Calculated values of ionisation energy, electron affinity and band gap follow for 12 films with (010) faces. Method: HSE06. Program: unnamed code.

| crystal | crystal structure | film | ionisation energy (eV) | electron affinity (eV) | band gap (eV) |
|---|---|---|---|---|---|
| CuWO4(010) | P2/c | 11.0 Å | 9.1 | 6.33 | 2.8 |
| NiWO4(010) | P2/c | 5.6 Å | 9.1 | 5.01 | 4.1 |
| SrW2O6(010) | C2/m | 17.6 Å | 6.7 | 4.15 | 2.6 |
| NbGaO4(010) | P2/c | 11.1 Å | 8.4 | 4.08 | 4.4 |
| SrAgBiSe3(010) | P2_1/m | 10.4 Å | 5.9 | 3.72 | 2.2 |
| MgHgS2(010) | Cm | 6.2 Å | 6.5 | 3.70 | 2.8 |
| Sc2TeS2(010) | Immm | 5.1 Å | 6.1 | 3.50 | 2.6 |
| MgVO3(010) | Cmcm | 5.1 Å | 6.6 | 3.08 | 3.5 |
| YS2(010) | C2/m | 6.4 Å | 5.2 | 2.65 | 2.5 |
| HfO2(010) | Pnma | 4.9 Å | 8.5 | 2.33 | 6.2 |
| Sr2MgSb2(010) | Cmc2_1 | 8.8 Å | 3.4 | 2.05 | 1.4 |
| Ba2ZnAsN(010) | P2_1/m | 8.3 Å | 3.2 | 1.86 | 1.3 |

- The band gap ranges from 1.3 eV for Ba2ZnAsN(010) to 6.2 eV for HfO2(010).
- Crystals with a larger band gap mostly have a higher ionisation energy as well.
- The trend fails for NbGaO4(010) and CuWO4(010). Of the two, NbGaO4(010) has the larger band gap, at 4.4 eV against 2.8 eV. Yet its ionisation energy of 8.4 eV is lower than the 9.1 eV of CuWO4(010).